The following values of net spin moment per atom and surface energy were computed for 19 films with (110) faces. All calculations were performed with PBEsol in VASP 6.6.1.

| crystal | crystal structure | film | net moment per atom (μB) | surface energy (J/m²) |
|---|---|---|---|---|
| MnGaCo2(110) | Heusler | 6.0 Å | 1.134 | 2.44 |
| MnAl(110) | P4/mmm | 15.5 Å | 1.184 | 2.18 |
| Mn3Si(110) | Fm-3m | 7.9 Å | 0.853 | 3.03 |
| Al2CoAg(110) | P4mm | 6.8 Å | 0.000 | 1.24 |
| MnCoNi2(110) | F-43m | 5.9 Å | 1.591 | 2.26 |
| VAlCo2(110) | Heusler | 6.0 Å | 0.022 | 2.42 |
| TiAu(110) | Pmma | 3.6 Å | 0.680 | 1.84 |
| ErAs(110) | rock salt | 4.0 Å | 1.468 | 1.11 |
| EuZn3(110) | Fm-3m | 4.7 Å | 1.836 | 0.81 |
| Al5Co4Pt(110) | P4/mmm | 7.9 Å | 0.126 | 2.29 |
| HfCoSi(110) | half-Heusler | 8.1 Å | 0.000 | 1.93 |
| MnCo2Ge(110) | Heusler | 8.0 Å | 1.134 | 2.20 |
| CoNi2Pd2(110) | I4mm | 7.4 Å | 0.805 | 2.17 |
| VCrO4(110) | Cmcm | 13.8 Å | 0.500 | 1.43 |
| Fe2CoRh(110) | P4/mmm | 8.2 Å | 2.138 | 2.41 |
| GdS(110) | rock salt | 5.9 Å | 3.524 | 1.22 |
| MnAlCdCu(110) | P4mm | 8.0 Å | 0.743 | 1.46 |
| Ni3Cu2(110) | I4/mmm | 7.0 Å | 0.263 | 2.31 |
| CoCuPt2(110) | Pmmm | 4.3 Å | 0.702 | 1.95 |

When the net spin moment per atom is compared with the surface energy, no consistent pattern is found for these crystals. If the crystals that contain aluminium are taken separately, 5 in number, their mean net spin moment per atom is found to be 0.415 μB, compared with 1.188 μB for the remainder.